# Table of films that contain indium with density of states near the Fermi level, work function and surface energy

The numbers below are calculated, not measured: density of states near the Fermi level, work function and surface energy for 9 films that contain indium, obtained with PBE in CP2K.

| crystal | crystal structure | film | DOS within 0.2 eV of the Fermi level (states/eV per atom) | work function (eV) | surface energy (J/m²) |
|---|---|---|---|---|---|
| GaInTe2(11-20) | R-3m | 6.4 Å | 0.274 | 4.361 | 0.3 |
| InAg3(111) | Cu3Au type | 9.8 Å | 0.416 | 4.325 | 0.6 |
| In3Pd2(10-10) | P-3m1 | 8.0 Å | 0.402 | 4.225 | 1.0 |
| InAuSn(001) | C2/m | 11.6 Å | 0.413 | 4.185 | 0.3 |
| AlIn(101) | P4/mmm | 5.1 Å | 0.607 | 4.178 | 0.4 |
| In3Ni2(10-10) | P-3m1 | 3.8 Å | 0.898 | 4.177 | 1.1 |
| In4Ni(110) | Ccce | 5.6 Å | 0.672 | 4.124 | 0.5 |
| Zr2InNi2(100) | P4/mbm | 3.6 Å | 1.272 | 3.621 | 1.8 |
| Li3In(100) | I4/mmm | 6.3 Å | 0.470 | 3.296 | 0.6 |

On the whole, density of states near the Fermi level and work function move in opposite directions here. Where the density of states near the Fermi level is higher, the work function is usually smaller. For In3Ni2(10-10) and Li3In(100), the density of states near the Fermi level is 0.898 states/eV per atom and 0.470 states/eV per atom, and the work function is 4.177 eV and 3.296 eV. Here the crystal with the higher density of states near the Fermi level has the larger work function, against the tendency. The work function ranges from 3.296 eV for Li3In(100) up to 4.361 eV for GaInTe2(11-20).